The following table gives band gap, electron affinity, mean nearest-neighbour distance and surface energy for 15 films with (10-10) faces, as calculated by Quantum ESPRESSO at the PBEsol level.

| crystal | crystal structure | film | band gap (eV) | electron affinity (eV) | mean nearest-neighbour distance (Å) | surface energy (J/m²) |
|---|---|---|---|---|---|---|
| Sn3Se2S(10-10) | P-3m1 | 14.4 Å | 0.2 | 4.280 | 2.76 | 0.383 |
| HgS(10-10) | wurtzite | 14.4 Å | 0.2 | 5.230 | 2.50 | 0.211 |
| InAs(10-10) | wurtzite | 14.9 Å | 0.4 | 4.458 | 2.61 | 0.469 |
| MgZnO2(10-10) | R-3m | 4.3 Å | 0.9 | 3.200 | 1.89 | 1.950 |
| CdPbSe2(10-10) | P6_3mc | 7.3 Å | 1.3 | 3.947 | 2.68 | 0.163 |
| MgZnCdTe3(10-10) | P6_3mc | 7.7 Å | 1.7 | 3.701 | 2.68 | 0.261 |
| ZnSe(10-10) | wurtzite | 10.4 Å | 1.7 | 3.953 | 2.39 | 0.368 |
| ZnTe(10-10) | wurtzite | 11.1 Å | 1.7 | 3.452 | 2.58 | 0.295 |
| Sc2AlN3(10-10) | P-3m1 | 5.3 Å | 1.7 | 3.135 | 1.94 | 2.743 |
| ScAuO2(10-10) | P6_3/mmc | 11.2 Å | 1.9 | 3.332 | 2.03 | 0.777 |
| ScGa2InO6(10-10) | P-3m1 | 5.7 Å | 2.1 | 4.579 | 1.94 | 0.884 |
| MgO(10-10) | wurtzite | 14.3 Å | 2.9 | 2.567 | 1.94 | 1.383 |
| LaScO3(10-10) | P6_3/mmc | 12.9 Å | 2.9 | 2.402 | 2.10 | 0.726 |
| BN(10-10) | wurtzite | 11.0 Å | 3.8 | 2.707 | 1.51 | 2.284 |
| BaCa2F6(10-10) | P-3m1 | 14.0 Å | 5.6 | 1.122 | 2.31 | 0.511 |

In most cases, the larger the electron affinity, the smaller the band gap. ScGa2InO6(10-10) and MgZnO2(10-10) do not follow this tendency. The electron affinity of ScGa2InO6(10-10) is larger (4.579 eV vs. 3.200 eV), yet its band gap is larger than that of MgZnO2(10-10) (2.1 eV vs. 0.9 eV). The largest electron affinity in the table is that of HgS(10-10) (5.230 eV), the smallest that of BaCa2F6(10-10) (1.122 eV).